Computed formation energy, lattice parameter b and lattice parameter a in crystals of space group P2_1/m that contain nitrogen

I ran PBEsol calculations in SIESTA 5.4.2 for 6 crystals of space group P2_1/m that contain nitrogen, and the table gives the resulting formation energy, lattice parameter b and lattice parameter a.

| crystal | formation energy (eV/atom) | b (Å) | a (Å) |
|---|---|---|---|
| YSc2N3 | -2.219 | 3.2594 | 5.66 |
| Si2GeN4 | -0.971 | 2.9754 | 7.77 |
| Ge2SiN4 | -0.616 | 3.0404 | 7.91 |
| HfSn2N4 | -0.548 | 3.5151 | 8.29 |
| Ge2SnN4 | -0.082 | 3.2177 | 8.31 |
| GeSn2N4 | 0.040 | 3.3423 | 8.47 |

There were no exceptions here: the order by lattice parameter a matched the order by formation energy exactly.